The volume per atom and formation energy of crystals of four elements

The following table summarises calculated volume per atom and formation energy for 18 crystals of four elements, obtained with PBE in VASP 6.6.1.

```
crystal	structure	volume per atom (Å³)	formation energy (eV/atom)
Sc2GaBBi4	P3m1	32.1	0.233
Cs4NiAu6Ge2	R-3m	28.9	-0.268
ZrHgSbN	P3m1	27.0	0.176
Ca2FeMoBi4	P-4m2	26.6	-0.102
MgCdGe2As4	I-4	25.9	-0.181
LiYTeO	P3m1	21.5	-1.877
KFeNiAs2	I-4m2	20.0	-0.374
HfV2MoS8	Cmmm	19.3	-0.810
V4Co4SiSn3	P-43m	15.5	-0.218
RuPbSO2	P4/mmm	15.5	-0.575
Hf2NbPb3O9	P4/mmm	14.1	-2.367
TmMn2GeC	Cmcm	14.0	-0.407
Sm2Co7AsP3	Pmn2_1	13.6	-0.763
SrCaC2O6	Pmc2_1	12.8	-2.305
La2PtSiO6	P4/mmm	12.6	-2.275
Ga3Fe4Co8Si	R-3m	11.6	-0.272
TiIr2WO8	Pm	11.1	-1.621
Li3NbV3O8	R-3m	10.1	-2.257
```

Of the crystals listed, Sc2GaBBi4 has the largest volume per atom (32.1 Å³), while the smallest volume per atom belongs to Li3NbV3O8 (10.1 Å³). In these crystals, a larger volume per atom generally goes along with a higher formation energy. Comparing LiYTeO with Ga3Fe4Co8Si shows a departure from the tendency: LiYTeO has the larger volume per atom (21.5 Å³ versus 11.6 Å³) but the lower formation energy (−1.877 eV/atom versus −0.272 eV/atom). The same kind of departure appears for Hf2NbPb3O9 and TiIr2WO8. The volume per atom is larger for Hf2NbPb3O9 than for TiIr2WO8 (14.1 Å³ and 11.1 Å³), and yet the formation energy of Hf2NbPb3O9 is lower (−2.367 eV/atom, compared with −1.621 eV/atom). For the 7 crystals that contain oxygen, the volume per atom averages 14.0 Å³. The remaining entries average 21.3 Å³.